Computed maximum atomic spin moment and gap between filled and empty levels for a set of point defects in crystals that contain oxygen

This table shows the maximum atomic spin moment and gap between filled and empty levels of 6 point defects in crystals that contain oxygen. None of the values is measured: all were calculated in VASP 6.6.1 with mBJ. Before these calculations, the structures had been relaxed with another method, PBEsol.

| crystal | crystal structure | defect | max. spin moment of an atom (μB) | gap between filled and empty levels (eV) |
|---|---|---|---|---|
| TiO2 | Pnnm | V-doped, −1.2% biaxial strain in the (100) plane, cell of 24 atoms | 0.86 | 1.6 |
| Ca3P2O8 | R-3m | Ca vacancy (10-fold site), cell of 51 atoms | 0.45 | 0.0 |
| LuAl3O6 | R3 | Lu vacancy, cell of 39 atoms | 0.70 | 1.5 |
| ZrGePb2O6 | I4mm | 16.7% N | 0.70 | 0.0 |
| ZnO | Imm2 | 25% N, −4.5% biaxial strain in the (110) plane | 0.49 | 0.5 |
| LiTaO3 | R3c | Li vacancy, cell of 39 atoms | 0.21 | 0.0 |

Crystals with a larger maximum atomic spin moment tend to have a larger gap between filled and empty levels as well. We should not read too much into this tendency. For ZrGePb2O6 with 16.7% N the maximum atomic spin moment is 0.70 μB and for ZnO with 25% N it is 0.49 μB, so ZrGePb2O6 with 16.7% N has the larger maximum atomic spin moment. Its gap between filled and empty levels, however, is smaller, at 0.0 eV against 0.5 eV.